Using PET-OMAD-S calculations run in UPET 0.3.1, the density and volume per atom were determined for 11 crystals that contain aluminium. The results are shown below. The mean atomic mass listed in the table is obtained from the formula, not from the calculations.

```
crystal        structure  density (g/cm³)  mean atomic mass (u)  volume per atom (Å³)
Al2Ga3In5Sb10         Pm             5.40                 102.7                 31.60
Al3BiAs2           I-4m2             4.76                  73.3                 25.58
Sc4AlN5             C2/m             4.34                  27.7                 10.60
YAl6GaN8              Pm             3.93                  27.0                 11.41
TiAl2Ru3          P4/mmm             8.33                  67.5                 13.46
AlIn5As6              Cm             5.33                  87.6                 27.28
Al3Ni               R-3m             4.10                  34.9                 14.15
TaAl2B6             R-3m             6.33                  33.3                  8.74
LiAlTe2             P3m1             4.62                  72.3                 25.96
TiAlW2            P4/mmm            11.94                 110.6                 15.39
Al6Cu2Ag            P2/m             4.33                  44.1                 16.92
```

The two ends of the range in volume per atom are marked by Al2Ga3In5Sb10, with 31.60 Å³, and by TaAl2B6, with 8.74 Å³. On the whole, the volume per atom follows the mean atomic mass, with crystals of higher mean atomic mass mostly showing a larger volume per atom.

The trend does not hold for every pair. For TiAlW2 the mean atomic mass is 110.6 u, higher than the 72.3 u of LiAlTe2, but the volume per atom of TiAlW2 is 15.39 Å³, which is smaller than the 25.96 Å³ found for LiAlTe2. The same kind of departure appears for TaAl2B6 and YAl6GaN8. The mean atomic mass is higher for TaAl2B6 than for YAl6GaN8 (33.3 u and 27.0 u), and yet the volume per atom of TaAl2B6 is smaller (8.74 Å³, compared with 11.41 Å³).